## Calculated substitution energy and change in volume per atom for lithium-doped crystals

I calculated the substitution energy and change in volume per atom of 12 lithium-doped crystals with PET-OMat-S. The program used was UPET 0.3.1. The results are collected in the table.

| crystal | crystal structure | defect | substitution energy (eV) | change in volume (%) |
|---|---|---|---|---|
| SnF2 | P4_12_12 | Li-doped, cell of 24 atoms | −0.59 | −7.09 |
| Al2CuAg | P4mm | Li-doped, cell of 32 atoms | −0.53 | −0.66 |
| HgCdTe2 | P-4m2 | Li-doped, cell of 32 atoms | −0.47 | −1.22 |
| Mg6GaCu | Amm2 | Li-doped, cell of 32 atoms | −0.27 | −0.41 |
| Al3CuAg | P3m1 | Li-doped, cell of 30 atoms | −0.12 | −0.95 |
| Mg3Sc2Ru | P4/mmm | Li-doped, cell of 54 atoms | −0.09 | −0.34 |
| MgZn2O3 | P3m1 | Li-doped, cell of 48 atoms | −0.07 | −0.73 |
| Mg4SiGe | P4/mmm | Li-doped, cell of 24 atoms | −0.05 | −0.46 |
| TiAl4Cu | Cmmm | Li-doped, cell of 24 atoms | 0.46 | 0.90 |
| WSi2 | I4/mmm | Li-doped, cell of 27 atoms | 1.10 | 0.10 |
| ZnBeO2 | P3m1 | Li-doped, cell of 36 atoms | 1.63 | 2.40 |
| Mg4SiGeO8 | P3m1 | Li-doped, cell of 28 atoms | 3.77 | 2.78 |

When the substitution energy is higher, the change in volume per atom is usually larger too. One exception can be seen when Li-doped MgZn2O3 is compared with Li-doped Mg6GaCu. Li-doped MgZn2O3 has the higher substitution energy, −0.07 eV against −0.27 eV. But its change in volume per atom is smaller, −0.73 % against −0.41 %. Likewise, Li-doped Al3CuAg and Li-doped Al2CuAg go against the tendency. The substitution energy is higher for Li-doped Al3CuAg (−0.12 eV) than for Li-doped Al2CuAg (−0.53 eV). The change in volume per atom of Li-doped Al3CuAg (−0.95 %) is nevertheless smaller than that of Li-doped Al2CuAg (−0.66 %). Every defect in this list is neutral. Atoms are exchanged with the pure elements to form it, and the energies are given on that basis.